The table lists the outward shift of the neighbours and maximum shift of a host atom of 15 point defects in crystals that contain arsenic, calculated with PBE in the unnamed code.

| crystal | crystal structure | defect | mean outward shift of neighbours (Å) | max. shift of a host atom (Å) |
|---|---|---|---|---|
| Al2In2As3P | Fmm2 | P vacancy, cell of 39 atoms | -0.108 | 0.5 |
| GaInAs2 | R3m | As vacancy (next to 1 Ga and 3 In), cell of 31 atoms | -0.163 | 0.3 |
| GaInSbAs | P3m1 | Ga vacancy (next to 4 As), cell of 35 atoms | -0.071 | 0.5 |
| Al5GaAs6 | C2/m | Ga-on-Al antisite (site 3 of 3), cell of 36 atoms | 0.031 | 0.1 |
| Al2In2AsP3 | Amm2 | As-on-Al antisite (next to 4 P), cell of 32 atoms | 0.135 | 0.2 |
| AlIn5As6 | Cm | Al-on-As antisite (site 1 of 6), cell of 24 atoms | 0.031 | 0.1 |
| Al2AsP | R-3m | Al vacancy, cell of 51 atoms | 0.085 | 0.1 |
| Al7As6P | R3m | P-on-Al antisite (site 3 of 7), cell of 56 atoms | 0.043 | 0.1 |
| AlGa2As2N | Pm | Al vacancy (next to 4 As), cell of 23 atoms | -0.339 | 0.5 |
| Cd3As2 | P4_2/nmc | As vacancy (site 1 of 3), cell of 39 atoms | -0.160 | 0.7 |
| Zn2SiGeAs4 | I-4 | Zn vacancy (site 1 of 2), cell of 39 atoms | -0.249 | 0.3 |
| In6AsP5 | C222 | P vacancy (site 3 of 3), cell of 23 atoms | -0.112 | 0.5 |
| AlIn2As3 | P3m1 | Al vacancy (site 1 of 2), cell of 47 atoms | 0.005 | 0.2 |
| AlInAs2 | Ima2 | Al-on-As antisite (next to 1 Al and 3 In), cell of 32 atoms | 0.037 | 0.2 |
| GaAlAs2 | P-4m2 | Al-on-Ga antisite, cell of 64 atoms | -0.008 | 0.0 |

The data show a general trend of maximum shift of a host atom falling with increasing outward shift of the neighbours. For the As-on-Al antisite in Al2In2AsP3 and the Al-on-Ga antisite in GaAlAs2 the trend does not hold: the As-on-Al antisite in Al2In2AsP3 has the larger outward shift of the neighbours (0.135 Å, -0.008 Å for the Al-on-Ga antisite in GaAlAs2), and its maximum shift of a host atom of 0.2 Å is larger than the 0.0 Å of the Al-on-Ga antisite in GaAlAs2. Despite similar outward shift of the neighbours (-0.163 Å for the As vacancy in GaInAs2, -0.160 Å for the As vacancy in Cd3As2), the maximum shift of a host atom differs markedly: 0.3 Å against 0.7 Å. Crystals that contain aluminium (10 in total) show a mean outward shift of the neighbours of -0.009 Å, compared with -0.151 Å for the others. The outward shift of the neighbours of the As-on-Al antisite in Al2In2AsP3, 0.135 Å, is the maximum of the set. The minimum, -0.339 Å, belongs to the Al vacancy in AlGa2As2N.